We calculated the minimum direct gap, electron affinity and ionisation energy of 18 films that contain aluminium with SCAN, using VASP 6.6.1, and collected the results in this table. These calculations start from structures that were relaxed with r2SCAN beforehand.

```
crystal,crystal structure,film,minimum direct gap (eV),electron affinity (eV),ionisation energy (eV)
AlIn2As2P(010),Imm2,12.5 Å,1.3,3.81,5.152
InAlSb2(11-20),P3m1,4.5 Å,1.6,3.75,5.373
Al4GaSb5(100),Imm2,4.4 Å,1.6,3.72,5.282
Al3InN4(010),Cm,8.0 Å,1.9,3.67,5.572
Al2BAsP2(100),Imm2,5.5 Å,0.6,5.18,5.589
Al3Ga2Sb5(100),Imm2,8.7 Å,0.9,4.05,4.911
Al2O3(11-20),R3m,9.0 Å,4.2,2.94,6.982
AlGa2As2P(010),Cm,4.0 Å,2.2,3.65,5.704
AlIn2SbAs2(100),Imm2,8.7 Å,1.1,3.90,5.044
Al6SbAs3P2(010),Cm,12.1 Å,1.8,3.76,5.466
AlGa2Sb2As(11-20),P3m1,4.2 Å,1.7,3.73,5.241
GaAlAs2(100),Pmn2_1,8.0 Å,1.4,4.06,5.403
InAlN2(010),Cm,8.3 Å,1.3,4.14,5.480
Al3Ga2As5(11-20),R3m,4.0 Å,2.2,3.66,5.711
AlSb(110),zinc blende,6.6 Å,0.6,4.91,5.131
AlIn2AsP2(010),Cm,6.2 Å,1.2,4.64,5.500
AlP(110),zinc blende,17.4 Å,1.8,4.46,5.974
Al5As3P2(100),I-4m2,7.9 Å,2.0,4.22,5.735
```

Among these, Al2BAsP2(100) has the largest electron affinity (5.18 eV) and Al2O3(11-20) has the smallest electron affinity (2.94 eV). There is a general tendency here: the electron affinity is mostly smaller where the minimum direct gap is larger.

Compare AlP(110) with AlIn2As2P(010). Although the minimum direct gap of AlP(110) is larger (1.8 eV against 1.3 eV), its electron affinity is larger, at 4.46 eV against 3.81 eV. A further case is Al5As3P2(100) compared with InAlSb2(11-20). With 2.0 eV against 1.6 eV, the minimum direct gap of Al5As3P2(100) is larger, yet its electron affinity is larger: 4.22 eV for Al5As3P2(100) and 3.75 eV for InAlSb2(11-20).